**Results for crystals that contain antimony: band gap and mean nearest-neighbour distance**

Listed here are band gap and mean nearest-neighbour distance for 9 crystals that contain antimony. They were obtained from calculations with GPAW at the r2SCAN+D3(BJ) level. The column of mean atomic mass is included for reference and is determined by composition alone.

| crystal | band gap (eV) | mean nearest-neighbour distance (Å) | mean atomic mass (u) |
|---|---|---|---|
| BiSbTe3 (R3m) | 0.479 | 3.0554 | 142.71 |
| SbI3 (P6_3) | 1.956 | 2.8005 | 125.62 |
| Sb2Te3 (R-3m) | 0.291 | 3.0261 | 125.26 |
| InSb (zinc blende) | 0.165 | 2.8180 | 118.29 |
| In3SbAs2 (P3m1) | 0.000 | 2.6588 | 102.68 |
| InAlSb2 (P3m1) | 0.961 | 2.7012 | 96.33 |
| AlIn2Sb2As (P3m1) | 0.000 | 2.6309 | 95.84 |
| SbS (P-3m1) | 0.000 | 2.7321 | 76.91 |
| AuSbF4 (Cmmm) | 0.761 | 2.2232 | 65.79 |

In this table the mean nearest-neighbour distance is largest for BiSbTe3 and smallest for AuSbF4, with values of 3.0554 Å and 2.2232 Å. The mean atomic mass and the mean nearest-neighbour distance broadly rise together: a higher mean atomic mass usually comes with a larger mean nearest-neighbour distance. In3SbAs2 and SbS do not follow this tendency. In3SbAs2 has the higher mean atomic mass (102.68 u against 76.91 u), but its mean nearest-neighbour distance (2.6588 Å) is smaller than that of SbS (2.7321 Å).